Density of states at the Fermi level, net spin moment per atom and density for a set of crystals of space group I4/mmm

The table covers 6 crystals of space group I4/mmm. Their density of states at the Fermi level, net spin moment per atom and density were not measured but calculated, using PBEsol as implemented in VASP 6.6.1.

| crystal | DOS at the Fermi level (states/eV per atom) | net moment per atom (μB) | density (g/cm³) |
|---|---|---|---|
| FeCo4Pt3 | 1.2 | 1.4 | 14.601 |
| Cs2FeCl4 | 1.0 | 0.6 | 3.755 |
| Cs2CrCl4 | 0.1 | 0.6 | 3.658 |
| LaCo2As2 | 0.5 | 0.3 | 8.141 |
| Cs2CuCl4 | 0.4 | 0.1 | 3.872 |
| CePd2Si2 | 1.0 | 0.1 | 7.967 |

At the two ends of the range of density of states at the Fermi level stood FeCo4Pt3 with 1.2 states/eV per atom and Cs2CrCl4 with 0.1 states/eV per atom. Where the density was higher, the density of states at the Fermi level was mostly higher too. LaCo2As2 and Cs2FeCl4 did not fit this. The density of LaCo2As2 was higher (8.141 g/cm³ against 3.755 g/cm³), but its density of states at the Fermi level, 0.5 states/eV per atom, was lower than the 1.0 states/eV per atom of Cs2FeCl4.